# Computed maximum shift of a host atom, defect formation energy, density of states near the Fermi level and outward shift of the neighbours, point defects in crystals that contain niobium

Below are the maximum shift of a host atom, defect formation energy, density of states near the Fermi level and outward shift of the neighbours for 9 point defects in crystals that contain niobium. All values are my own calculations, done with PBEsol in Quantum ESPRESSO.

| crystal | crystal structure | defect | max. shift of a host atom (Å) | defect formation energy (eV) | DOS within 0.4 eV of the Fermi level (states/eV per atom) | mean outward shift of neighbours (Å) |
|---|---|---|---|---|---|---|
| TaNbN2 | P-6m2 | Nb-on-Ta antisite, cell of 36 atoms | 0.01 | -0.006 | 0.09 | 0.01 |
| NbVC | P3m1 | V-on-Nb antisite, cell of 27 atoms | 0.03 | 0.071 | 0.63 | -0.03 |
| NbGe2 | P6_222 | Nb-on-Ge antisite, cell of 27 atoms | 0.10 | 0.857 | 0.39 | 0.01 |
| TiNbN2 | I4_1/amd | N vacancy, cell of 31 atoms | 0.05 | 2.248 | 0.46 | 0.01 |
| Nb2PC | P6_3/mmc | P vacancy, cell of 31 atoms | 0.04 | 2.647 | 0.37 | 0.03 |
| BaSrNb2O6 | P4/mmm | Nb vacancy, cell of 29 atoms | 0.33 | 2.808 | 0.11 | 0.16 |
| Nb2Mo2CN3 | P3m1 | Mo vacancy (next to 6 N), cell of 31 atoms | 0.18 | 3.421 | 0.36 | 0.08 |
| TaNb3N4 | P-6m2 | Nb vacancy (site 2 of 2), cell of 31 atoms | 0.14 | 4.011 | 0.26 | 0.08 |
| Ta5NbN6 | P-6 | Ta vacancy (site 3 of 4), cell of 35 atoms | 0.10 | 4.224 | 0.20 | 0.06 |

Of all entries, the Nb vacancy in BaSrNb2O6 comes out with the largest maximum shift of a host atom (0.33 Å). The smallest maximum shift of a host atom is that of the Nb-on-Ta antisite in TaNbN2, at 0.01 Å. Sorting by outward shift of the neighbours roughly sorts by maximum shift of a host atom too, since larger outward shifts of the neighbours tend to come with larger maximum shifts of a host atom. The P vacancy in Nb2PC and the Nb-on-Ge antisite in NbGe2 go against this. The P vacancy in Nb2PC has the larger outward shift of the neighbours of the two, 0.03 Å compared with 0.01 Å, but its maximum shift of a host atom, 0.04 Å, is smaller than the 0.10 Å of the Nb-on-Ge antisite in NbGe2.

I treat the defects as neutral and take the energies for exchange of atoms with the pure elements.